We calculated the volume per atom, formation energy, degree of spin polarisation near the Fermi level and density of 6 crystals that contain tin. The calculations used r2SCAN+rVV10 and were run in the unnamed plane-wave code.

| crystal | volume per atom (Å³) | formation energy (eV/atom) | degree of spin polarisation (%) | density (g/cm³) |
|---|---|---|---|---|
| VSnSe4 (P-3m1) | 23.4 | −0.58 | 74 | 5.73 |
| MnAg2Sn (Heusler) | 18.1 | 0.06 | 24 | 8.91 |
| CoSnF6 (Fm-3m) | 15.7 | −2.47 | 100 | 3.87 |
| MnRh2Sn (Heusler) | 15.1 | −0.63 | 59 | 10.42 |
| TiSi3SnC3 (P3m1) | 13.9 | 0.29 | 16 | 4.29 |
| MnNi2Sn (Heusler) | 13.5 | −0.28 | 25 | 8.97 |

As a tendency, the degree of spin polarisation near the Fermi level is lower in crystals whose formation energy is higher. An exception to the trend: VSnSe4 has a higher formation energy than MnRh2Sn (−0.58 eV/atom against −0.63 eV/atom), but a higher degree of spin polarisation near the Fermi level (74 % against 59 %). The highest degree of spin polarisation near the Fermi level belongs to CoSnF6, at 100 %. The lowest belongs to TiSi3SnC3, at 16 %.